# Films with (110) faces: mean nearest-neighbour distance, band gap and ionisation energy

Here you will find 9 films with (110) faces with their mean nearest-neighbour distance, band gap and ionisation energy, each value calculated using PBE as implemented in VASP.

| crystal | crystal structure | film | mean nearest-neighbour distance (Å) | band gap (eV) | ionisation energy (eV) |
|---|---|---|---|---|---|
| ScPO4(110) | I4_1/amd | 4.7 Å | 1.65 | 4.035 | 7.838 |
| Cd2Sn3O8(110) | C2/m | 10.9 Å | 2.08 | 0.967 | 6.760 |
| BN(110) | zinc blende | 6.4 Å | 1.51 | 2.208 | 6.523 |
| LiBO2(110) | I-42d | 6.0 Å | 1.54 | 5.353 | 6.428 |
| LiAgF2(110) | I-42d | 7.3 Å | 1.92 | 2.109 | 6.291 |
| Zr2Sn3O10(110) | – | 7 Å, Zr at the surface | 2.01 | 1.860 | 5.886 |
| ZnSe(110) | zinc blende | 8.1 Å | 2.43 | 1.841 | 5.734 |
| MgZnO2(110) | P4/mmm | 10.7 Å | 2.14 | 1.193 | 4.596 |
| ScAuGe(110) | half-Heusler | 4.4 Å | 2.66 | 0.364 | 4.160 |

Of all entries, ScPO4(110) has the highest ionisation energy (7.838 eV) and ScAuGe(110) has the lowest ionisation energy (4.160 eV). Crystals with a larger mean nearest-neighbour distance tend to have a lower ionisation energy, though the trend has exceptions. ScPO4(110) runs against this trend. Its mean nearest-neighbour distance is larger than that of BN(110) (1.65 Å against 1.51 Å), yet its ionisation energy is higher (7.838 eV against 6.523 eV).